## Calculated electron–phonon coupling constant, electron mean free path at 300 K, volume per atom and phonon-limited resistivity at 300 K for crystals that contain gold

For 7 crystals that contain gold I calculated the electron–phonon coupling constant, electron mean free path at 300 K, volume per atom and phonon-limited resistivity at 300 K with r2SCAN, using the unnamed code, and collected the results below.

\begin{tabular}{lrrrrr}
\hline
crystal & structure & electron–phonon coupling λ & electron mean free path at 300 K (nm) & volume per atom (Å³) & resistivity from phonons at 300 K (μΩ cm) \\
\hline
AuRh & P4/nmm & 0.40 & 7.5 & 15.669 & 16.7 \\
Ti3Au & Pm-3n & 0.43 & 3.4 & 16.434 & 44.2 \\
TaAu & P4/mmm & 0.45 & 7.3 & 17.303 & 12.4 \\
Au3Pt & Cu3Au type & 0.18 & 26.8 & 16.903 & 4.1 \\
AuRh & P4/mmm & 0.49 & 5.1 & 15.529 & 12.9 \\
AgAu & Pmma & 0.18 & 33.9 & 17.420 & 3.1 \\
InAu2 & I4/mmm & 0.51 & 10.7 & 19.386 & 9.0 \\
\hline
\end{tabular}

The largest volume per atom belongs to InAu2 (19.386 Å³), the smallest to AuRh (P4/mmm) (15.529 Å³). There is a rough inverse trend. A larger volume per atom usually comes with a lower phonon-limited resistivity at 300 K. Compare Ti3Au and AuRh (P4/mmm): Ti3Au has a volume per atom of 16.434 Å³ and AuRh (P4/mmm) one of 15.529 Å³, so Ti3Au has the larger volume per atom. Its phonon-limited resistivity at 300 K is higher, though: 44.2 μΩ cm for Ti3Au, 12.9 μΩ cm for AuRh (P4/mmm).